**Calculated Fermi velocity and formation energy, crystals with the Heusler structure**

The following table holds Fermi velocity and formation energy of 10 crystals with the Heusler structure, as computed with LDA in SIESTA.

| crystal | mean Fermi velocity (×10⁵ m/s) | formation energy (eV/atom) |
|---|---|---|
| Mn2WSn | 2.90 | 0.1371 |
| Cu2AgSn | 12.67 | 0.0755 |
| MnBe2Co | 4.87 | -0.2397 |
| ZrZnCu2 | 5.78 | -0.2901 |
| LiGa2Co | 5.80 | -0.3556 |
| LiGa2Ir | 8.14 | -0.5186 |
| Li2AuPd | 11.07 | -0.5328 |
| LiGa2Rh | 8.39 | -0.5884 |
| TiAlRu2 | 3.46 | -0.7684 |
| Al2CoIr | 3.54 | -0.8579 |

For the Fermi velocity, Cu2AgSn leads the table with 12.67 ×10⁵ m/s, and Mn2WSn comes last with 2.90 ×10⁵ m/s. For this set, knowing the Fermi velocity tells us little about the formation energy.